**Crystals that contain copper: Young's modulus and minimum optical phonon frequency**

MACE calculations with MACE-MPA-0 supplied the Young's modulus and minimum optical phonon frequency of the 11 crystals that contain copper tabulated below.

| crystal | Young's modulus (GPa) | min. optical phonon at Γ (cm⁻¹) |
|---|---|---|
| Al4CoCu2Ir (Cmm2) | 230.36 | 104.44 |
| CoNiCu2 (Cmmm) | 177.96 | 93.91 |
| V13Cu3 (P4/mmm) | 141.82 | 51.04 |
| GaCuO2 (P6_3/mmc) | 134.74 | 46.87 |
| Ni4Cu5Pt (P4/mmm) | 122.18 | 71.32 |
| FeCu7 (Fm-3m) | 121.94 | 100.65 |
| TaCo2Cu (P3m1) | 116.23 | 56.23 |
| Ba2La2CuO6 (I4/mmm) | 112.24 | -60.62 |
| CoNi3Cu2Sn6 (P-3m1) | 100.77 | 50.04 |
| Cu3Sb2P4 (P-43m) | 45.14 | 43.84 |
| LiCuHgI4 (P222) | 14.45 | 29.53 |

Al4CoCu2Ir shows the highest minimum optical phonon frequency in the table (104.44 cm⁻¹), while Ba2La2CuO6 shows the lowest (-60.62 cm⁻¹). In most cases, a crystal whose minimum optical phonon frequency is higher also has a higher Young's modulus. Against the trend, FeCu7 combines a higher minimum optical phonon frequency than V13Cu3 (100.65 cm⁻¹ versus 51.04 cm⁻¹) with a lower Young's modulus (121.94 GPa versus 141.82 GPa). Another exception is formed by TaCo2Cu and GaCuO2, since TaCo2Cu combines the higher minimum optical phonon frequency (56.23 cm⁻¹, versus 46.87 cm⁻¹ for GaCuO2) with a Young's modulus that is lower (116.23 GPa, versus 134.74 GPa). Imaginary phonon frequencies appear in the table with a negative sign. If one is present, the structure is not stable in the form shown.